**Table of densities for crystals that contain beryllium**

The table lists densities for 16 crystals that contain beryllium, calculated at the PBE level with VASP. Unlike the other columns, the mean atomic mass follows directly from the formula.

<table>
<tr><th>crystal</th><th>density (g/cm³)</th><th>mean atomic mass (u)</th></tr>
<tr><td>BeH2 (I-43m)</td><td>0.60</td><td>4</td></tr>
<tr><td>BeH2 (Pmma)</td><td>0.55</td><td>4</td></tr>
<tr><td>Be2N (R-3m)</td><td>2.39</td><td>11</td></tr>
<tr><td>NaBe4 (P2_1/m)</td><td>1.54</td><td>12</td></tr>
<tr><td>Be2Si (antifluorite)</td><td>2.08</td><td>15</td></tr>
<tr><td>Be2S (P4bm)</td><td>1.49</td><td>17</td></tr>
<tr><td>Be2S3 (Cmc2_1)</td><td>2.25</td><td>23</td></tr>
<tr><td>Li3NbBe2P4 (P-4m2)</td><td>2.87</td><td>26</td></tr>
<tr><td>Be4PdP (F-43m)</td><td>4.70</td><td>29</td></tr>
<tr><td>CsBe3S3 (Pm-3n)</td><td>3.53</td><td>37</td></tr>
<tr><td>Be2Rh (R-3m)</td><td>6.25</td><td>40</td></tr>
<tr><td>Be3Se4 (I-42m)</td><td>4.21</td><td>49</td></tr>
<tr><td>ZnBeSe (P1)</td><td>3.70</td><td>51</td></tr>
<tr><td>MgBe2Te2O (P-3m1)</td><td>4.95</td><td>52</td></tr>
<tr><td>Be3Te2S (Cmmm)</td><td>4.75</td><td>52</td></tr>
<tr><td>DyBe (P4_2mc)</td><td>6.12</td><td>86</td></tr>
</table>

The densities span 0.55 g/cm³ (BeH2 (Pmma)) to 6.25 g/cm³ (Be2Rh). Where the density is higher, the mean atomic mass is mostly higher too. Compare Be2N with Be2S: the density is 2.39 g/cm³ against 1.49 g/cm³, while the mean atomic mass is 11 u against 17 u, so the mean atomic mass of Be2N is lower despite its higher density. Density equals mean atomic mass over volume per atom. The atoms of Be2S are heavier than those of Be2N, but they occupy more room (18.58 Å³ against 7.42 Å³), so Be2S is the less dense crystal.